A comparison of density, formation energy and mean nearest-neighbour distance across crystals of three elements

This table collects calculated density, formation energy and mean nearest-neighbour distance for 11 crystals of three elements. The calculations were carried out in SIESTA with PBEsol. Unlike the other columns, the mean atomic mass comes straight from the formula rather than from the calculations.

```json
[
  {"crystal": "Na3ScF6", "structure": "Fm-3m", "density (g/cm³)": 2.6, "mean atomic mass (u)": 23, "formation energy (eV/atom)": -3.30, "mean nearest-neighbour distance (Å)": 2.1987},
  {"crystal": "HfW3O8", "structure": "P1", "density (g/cm³)": 11.4, "mean atomic mass (u)": 72, "formation energy (eV/atom)": -2.21, "mean nearest-neighbour distance (Å)": 2.0292},
  {"crystal": "Ti7NbN8", "structure": "C2/m", "density (g/cm³)": 5.9, "mean atomic mass (u)": 34, "formation energy (eV/atom)": -2.09, "mean nearest-neighbour distance (Å)": 2.0977},
  {"crystal": "KLiTe", "structure": "P4/nmm", "density (g/cm³)": 3.3, "mean atomic mass (u)": 58, "formation energy (eV/atom)": -1.13, "mean nearest-neighbour distance (Å)": 3.0591},
  {"crystal": "NiBiO3", "structure": "R-3c", "density (g/cm³)": 9.5, "mean atomic mass (u)": 63, "formation energy (eV/atom)": -1.05, "mean nearest-neighbour distance (Å)": 2.0226},
  {"crystal": "Mg3Te2Se", "structure": "C2/m", "density (g/cm³)": 4.6, "mean atomic mass (u)": 68, "formation energy (eV/atom)": -0.99, "mean nearest-neighbour distance (Å)": 2.8498},
  {"crystal": "Al2RhRu", "structure": "P2/m", "density (g/cm³)": 8.1, "mean atomic mass (u)": 64, "formation energy (eV/atom)": -0.89, "mean nearest-neighbour distance (Å)": 2.5615},
  {"crystal": "SrLiN", "structure": "P4_2/mmc", "density (g/cm³)": 3.4, "mean atomic mass (u)": 36, "formation energy (eV/atom)": -0.79, "mean nearest-neighbour distance (Å)": 2.1763},
  {"crystal": "LaCo2B2", "structure": "I4/mmm", "density (g/cm³)": 7.2, "mean atomic mass (u)": 56, "formation energy (eV/atom)": -0.52, "mean nearest-neighbour distance (Å)": 2.1911},
  {"crystal": "TiTaSi2", "structure": "Cmmm", "density (g/cm³)": 7.9, "mean atomic mass (u)": 71, "formation energy (eV/atom)": -0.47, "mean nearest-neighbour distance (Å)": 2.5604},
  {"crystal": "Ga2PN", "structure": "R3m", "density (g/cm³)": 4.8, "mean atomic mass (u)": 46, "formation energy (eV/atom)": -0.30, "mean nearest-neighbour distance (Å)": 2.0771}
]
```

In most cases a higher mean atomic mass goes with a higher density. KLiTe goes against this. Its mean atomic mass is higher than that of Ti7NbN8 (58 u against 34 u), yet its density is lower (3.3 g/cm³ against 5.9 g/cm³). The volume per atom of KLiTe is 29.117 Å³, whereas that of Ti7NbN8 is 9.547 Å³. This is why KLiTe is less dense even though its atoms are heavier, as density is simply the mean atomic mass divided by the volume per atom.